**Computed distance to the site's neighbours and substitution energy of selected hydrogen-doped crystals**

In the table, calculated values of the distance to the site's neighbours and substitution energy are given for 13 hydrogen-doped crystals. The calculations were performed with the unnamed plane-wave code at the PBEsol level.

```
crystal,crystal structure,defect,mean distance to neighbours (Å),substitution energy (eV)
PbTiO3,P4mm,"H-doped, cell of 30 atoms",2.0106,4.255
Li2O,antifluorite,"H-doped, cell of 48 atoms",2.1135,7.235
LiMg6MnO8,P4/mmm,"H-doped, cell of 32 atoms",2.1907,5.233
TaNbN2,P-6,"H-doped, cell of 36 atoms",2.1249,3.399
SrTiO3,cubic perovskite,"H-doped, cell of 40 atoms",2.0076,3.999
TaNbO5,P2/m,"H-doped, cell of 28 atoms",1.9208,4.444
RuO2,Pa-3,"H-doped, cell of 24 atoms",1.9726,2.989
CaO,rock salt,"H-doped, cell of 54 atoms",2.4815,6.031
HfO2,Pca2_1,"H-doped, cell of 24 atoms",2.1950,5.965
ZrSiO4,I4_1/amd,"H-doped, cell of 36 atoms",1.5075,6.430
Y2Si2O7,P2_1/m,"H-doped, cell of 44 atoms",1.7600,6.515
GeSnO4,P2/c,"H-doped, cell of 24 atoms",2.0999,4.128
WN,WC type,"H-doped, cell of 36 atoms",2.1766,-0.043
```

Within this table, the substitution energy shows no recognisable trend with the distance to the site's neighbours. A pair with closely matching distances to the site's neighbours is formed by H-doped Li2O (2.1135 Å) and H-doped GeSnO4 (2.0999 Å). Their substitution energies are nevertheless clearly apart, at 7.235 eV and 4.128 eV. All defects are neutral. Their energies are given for atoms exchanged with the pure elements.